**Results for crystals that contain caesium: band gap and maximum atomic spin moment**

Listed below are the band gap and maximum atomic spin moment of 8 crystals that contain caesium, as calculated with HSE06 using VASP. Structural relaxation was carried out with PBE before the calculations reported here. Unlike the other columns, the mean atomic mass is not obtained from the calculations but from the formula of each crystal.

| crystal | band gap (eV) | mean atomic mass (u) | max. spin moment of an atom (μB) |
|---|---|---|---|
| CsMnI3 (P6_3/mmc) | 3.99 | 113.71 | 4.5 |
| CsFeTe2 (C2/c) | 1.52 | 110.99 | 3.6 |
| Cs3CoBr5 (I4/mcm) | 4.18 | 95.24 | 2.6 |
| Cs2Ni2I3Cl3 (Cm) | 2.83 | 87.03 | 1.6 |
| Cs2ReCl6 (Fm-3m) | 3.04 | 73.86 | 2.6 |
| Cs2TlNiF6 (Fm-3m) | 0.00 | 64.29 | 1.6 |
| Cs2CrAgCl6 (P-3m1) | 3.09 | 63.84 | 3.0 |
| CsNiP3O9 (R3) | 6.08 | 30.61 | 1.8 |

The band gap is largest for CsNiP3O9 (6.08 eV) and smallest for Cs2TlNiF6 (0.00 eV). A systematic dependence of the maximum atomic spin moment on the band gap cannot be identified from these data.